Table 1 gives calculated values of volume per atom, lattice parameter b and band gap for 13 crystals of space group P-1. The calculations used HSE06 and were run in the unnamed code. Mean atomic masses are fixed by the composition. They do not depend on the calculations.

| crystal | volume per atom (Å³) | mean atomic mass (u) | b (Å) | band gap (eV) |
|---|---|---|---|---|
| ZrTa8Nb | 18.52 | 163.17 | 5.532 | 0.00 |
| TaVO5 | 11.14 | 44.56 | 5.427 | 3.27 |
| AlGa3As2P2 | 22.01 | 55.99 | 7.878 | 1.07 |
| TiTa8NbMo2 | 17.54 | 148.36 | 5.437 | 0.00 |
| ZrHfSi4 | 16.37 | 63.68 | 5.176 | 0.00 |
| V2CuO6 | 13.15 | 29.05 | 5.068 | 3.51 |
| Nb2Cu3O8 | 11.63 | 38.80 | 5.453 | 2.92 |
| Y2Sc4As3Te3 | 24.07 | 80.43 | 7.003 | 0.00 |
| Al3GaAs2P2 | 22.28 | 45.31 | 7.884 | 1.03 |
| Ba2LaRuO6 | 15.52 | 61.06 | 6.008 | 2.21 |
| ZrHfPb4 | 25.02 | 183.09 | 6.107 | 0.00 |
| Al2AgAu | 17.01 | 89.70 | 6.572 | 0.00 |
| Na4Ag5P3 | 32.86 | 60.35 | 7.259 | 1.04 |

Averaged over the 4 crystals that contain oxygen, the band gap is 2.98 eV. For the rest of the table the mean is 0.35 eV. Crystals with a larger band gap tend to have a lower mean atomic mass. One exception concerns Ba2LaRuO6 and Al3GaAs2P2. Of the two, Ba2LaRuO6 has the larger band gap, at 2.21 eV compared with 1.03 eV. Its mean atomic mass of 61.06 u is nevertheless higher than the 45.31 u found for Al3GaAs2P2.